For 8 crystals of two elements we calculated the bulk modulus and Debye temperature with Tersoff, using LAMMPS. The results are collected in the table below.

| crystal | structure | bulk modulus (GPa) | elastic Debye temperature (K) |
|---|---|---|---|
| GaAs | zinc blende | 73.50 | 316 |
| SiGe7 | Amm2 | 70.73 | 345 |
| Si3Ge5 | Amm2 | 75.55 | 375 |
| Si5Ge3 | Amm2 | 80.71 | 415 |
| Si7Ge3 | Cm | 90.73 | 487 |
| SiC | zinc blende | 224.24 | 1130 |
| SiC | P3m1 | 224.31 | 1132 |
| SiC | wurtzite | 224.32 | 1135 |

Values of the bulk modulus range from 70.73 GPa for SiGe7 to 224.32 GPa for SiC (wurtzite). Crystals with a higher Debye temperature generally have a higher bulk modulus as well. The comparison of SiGe7 with GaAs runs counter to this trend. Although SiGe7 has the higher Debye temperature of the two (345 K against 316 K), its bulk modulus is lower (70.73 GPa against 73.50 GPa). The 3 crystals that contain carbon have a mean bulk modulus of 224.29 GPa, compared with 78.24 GPa for the remainder.